### Calculated elastic constant C11 and formation energy of crystals that contain indium

This table contains 8 crystals that contain indium. For each, the elastic constant C11 and formation energy were calculated with SevenNet-0 in SevenNet.

```
crystal    structure  C11 (GPa)  formation energy (eV/atom)
In4NiAg         I422         65                     -0.0462
In3Sb2P       I4/mmm         75                      0.0196
LaNbInC       P6_3mc        102                     -0.3327
InNi2Sb        P-6m2        138                     -0.2228
InCo4P         P-6m2        169                      0.0364
ScAl2InN4      P-42m        217                     -1.0570
Sc4InN5          R3m        223                     -1.3378
ScAl2InO6      P-3m1        279                     -2.8052
```

The elastic constant C11 and the formation energy tend to move in opposite directions: where the elastic constant C11 is higher, the formation energy is mostly lower. Compared with In4NiAg, InCo4P has a higher elastic constant C11 (169 GPa against 65 GPa) but a formation energy that is higher (0.0364 eV/atom against -0.0462 eV/atom). This pair runs against the tendency. The elastic constant C11 ranges from 65 GPa for In4NiAg to 279 GPa for ScAl2InO6. Averaged over the 3 crystals that contain scandium, the elastic constant C11 is 240 GPa. For the remaining crystals it is 110 GPa.